Calculations with PBE in GPAW were carried out for 7 crystals of two elements. The table gives the resulting mean nearest-neighbour distance and Fermi velocity.

```
crystal,structure,mean nearest-neighbour distance (Å),mean Fermi velocity (×10⁵ m/s)
AlTl3,P-6m2,3.21,8.680
LiIn,Fd-3m,2.98,6.283
Ag2Pd,Immm,2.86,9.949
Co3Rh,P-6m2,2.51,3.217
InC,rock salt,2.41,7.631
NiSi,P6_3/mmc,2.25,6.813
HfN,zinc blende,2.13,7.320
```

The mean nearest-neighbour distance and the Fermi velocity do not appear to be related in any systematic way here. No crystal in the table exceeds the mean nearest-neighbour distance of AlTl3, which is 3.21 Å, and none falls below that of HfN, which is 2.13 Å.